Calculated band gaps (method HSEsol, code VASP) are tabulated for 15 crystals that contain selenium. All calculations start from structures previously relaxed with r2SCAN. The mean atomic mass is not a result of the calculations. It follows from the formula.

```
crystal      structure  band gap (eV)  mean atomic mass (u)
Sc2GaInSe6          R3           1.61                  74.8
Sn2TeSe         P4/mmm           0.00                 111.0
MgHg2Te2Se        P3m1           0.00                 126.6
HgPbSeS         P4/mmm           0.00                 129.7
ZnCd4Se5         I-4m2           1.47                  91.0
Pb5Se2S3          Immm           0.80                 129.0
Pb3Te2Se        I4/mmm           0.79                 159.3
In2BiSe4        P4/nnc           2.23                 107.8
LiSbSe2       I4_1/amd           0.00                  71.7
MgPb2SeS2       I4/mmm           1.54                  97.0
Ge3Te2Se          C2/m           0.51                  92.0
V3MoSe8           C2/m           0.00                  73.4
Ge4PbTe2Se3        R3m           0.70                  99.0
ZnSe         rock salt           0.00                  72.2
SiSe2            Fd-3m           0.00                  62.0
```

There is no clear relation between band gap and mean atomic mass in this table.